Calculated band gap and formation energy of 14 crystals of space group R3m that contain selenium (PBEsol, CP2K).

| crystal | band gap (eV) | formation energy (eV/atom) |
|---|---|---|
| Zn3Cd2Se2S3 | 1.0 | -0.650 |
| GePbTeSe | 0.3 | -0.307 |
| GeSnTeSe | 0.2 | -0.288 |
| ZnHg4Se5 | 0.0 | -0.272 |
| Al3AsSe3 | 0.0 | -0.068 |
| KNbSe3 | 0.0 | -0.742 |
| Hg2Pb3SeS4 | 0.0 | -0.381 |
| Zn2CdHgSe4 | 0.0 | -0.491 |
| Hg5Te2Se2S | 0.0 | -0.146 |
| PtPbTeSe | 0.0 | -0.221 |
| Cd5Te2Se2S | 0.0 | -0.467 |
| Hg5Te4Se | 0.0 | -0.130 |
| InTlSeS | 0.0 | -0.514 |
| YAuSeO | 0.0 | -1.485 |

The formation energy ranges from -1.485 eV/atom for YAuSeO to -0.068 eV/atom for Al3AsSe3. Here the formation energy says little about the band gap.